Each row gives one of 19 crystals that contain aluminium. The columns hold the density and mean nearest-neighbour distance, as calculated with PBE in VASP.

| crystal | structure | density (g/cm³) | mean nearest-neighbour distance (Å) |
|---|---|---|---|
| NbAlW3N5 | P3m1 | 12.009 | 2.170 |
| AlWMo2 | Imm2 | 10.691 | 2.674 |
| Mn6AlIn | Pm-3 | 7.847 | 2.255 |
| TiAl7Rh3W | P312 | 6.664 | 2.667 |
| NbAlN2 | P-3m1 | 6.276 | 2.097 |
| AlIn3 | P4/mmm | 6.201 | 3.166 |
| Al2GaIn3N6 | P31m | 5.673 | 1.976 |
| Al2Ga3Sb3N2 | R3m | 5.189 | 2.276 |
| ScAl2GaN4 | P2/m | 4.874 | 2.080 |
| Al7InN8 | Cmmm | 4.757 | 2.008 |
| YScAl2O6 | R32 | 4.691 | 1.949 |
| Al2InAs2N | I-4m2 | 4.687 | 2.277 |
| AlGa5Sb3P3 | P3m1 | 4.571 | 2.481 |
| AlGa3SbAs2P | Pm | 4.571 | 2.466 |
| Cs2AlCuBr6 | Fm-3m | 4.562 | 2.836 |
| ZrAl5C6 | C2/m | 3.952 | 2.133 |
| AlGa3B2P6 | Cm | 3.513 | 2.142 |
| Al3GaAs2P2 | Fmm2 | 3.392 | 2.417 |
| Al6C3O2 | R-3m | 2.950 | 1.970 |

No clear link between density and mean nearest-neighbour distance appears here. The density is highest for NbAlW3N5, with 12.009 g/cm³. It is lowest for Al6C3O2, with 2.950 g/cm³. The mean density is 9.788 g/cm³ for the 3 crystals that contain tungsten. It is 4.857 g/cm³ for the remaining ones.